This table lists the volume per atom and elastic constant C13 of 13 crystals that contain germanium. The values were calculated with PBE in VASP.

```json
[
  {"crystal": "ZnGeN2", "structure": "R-3m", "volume per atom (Å³)": 9.9, "C13 (GPa)": 77.88},
  {"crystal": "Mg2TiGeO6", "structure": "R3", "volume per atom (Å³)": 10.3, "C13 (GPa)": 82.60},
  {"crystal": "SiGe", "structure": "P6_3mc", "volume per atom (Å³)": 21.9, "C13 (GPa)": 22.03},
  {"crystal": "CaGe2", "structure": "R-3m", "volume per atom (Å³)": 24.0, "C13 (GPa)": 29.67},
  {"crystal": "Ge3C", "structure": "P-4m2", "volume per atom (Å³)": 17.5, "C13 (GPa)": 54.81},
  {"crystal": "Si2Ge3Sn", "structure": "I-4m2", "volume per atom (Å³)": 24.3, "C13 (GPa)": 39.11},
  {"crystal": "Ti3Pt3SiGe2", "structure": "I-4m2", "volume per atom (Å³)": 17.6, "C13 (GPa)": 128.73},
  {"crystal": "GeSnO4", "structure": "I4_1/a", "volume per atom (Å³)": 10.8, "C13 (GPa)": 102.94},
  {"crystal": "ZrHfGeO6", "structure": "P3m1", "volume per atom (Å³)": 10.5, "C13 (GPa)": 199.79},
  {"crystal": "SiGe3", "structure": "P-4m2", "volume per atom (Å³)": 22.8, "C13 (GPa)": 40.83},
  {"crystal": "ZrHfGe2O8", "structure": "I-4m2", "volume per atom (Å³)": 12.1, "C13 (GPa)": 133.02},
  {"crystal": "ZnGeAs2", "structure": "I-42d", "volume per atom (Å³)": 23.5, "C13 (GPa)": 42.55},
  {"crystal": "Ge2SnPb", "structure": "P-4m2", "volume per atom (Å³)": 31.7, "C13 (GPa)": 29.77}
]
```

The columns for elastic constant C13 and volume per atom show a trend. The volume per atom mostly decreases as the elastic constant C13 increases. One exception can be seen when ZrHfGe2O8 is compared with ZnGeN2. ZrHfGe2O8 has the higher elastic constant C13, 133.02 GPa against 77.88 GPa. But its volume per atom is larger, 12.1 Å³ against 9.9 Å³. Likewise, Si2Ge3Sn and SiGe go against the tendency. The elastic constant C13 is higher for Si2Ge3Sn (39.11 GPa) than for SiGe (22.03 GPa). The volume per atom of Si2Ge3Sn (24.3 Å³) is nevertheless larger than that of SiGe (21.9 Å³). I split the table into two groups. The 4 crystals that contain oxygen have a mean elastic constant C13 of 129.59 GPa. For the rest, the mean is 51.71 GPa.

With PBE, volumes tend to be slightly too large. The densities then tend to be slightly too small.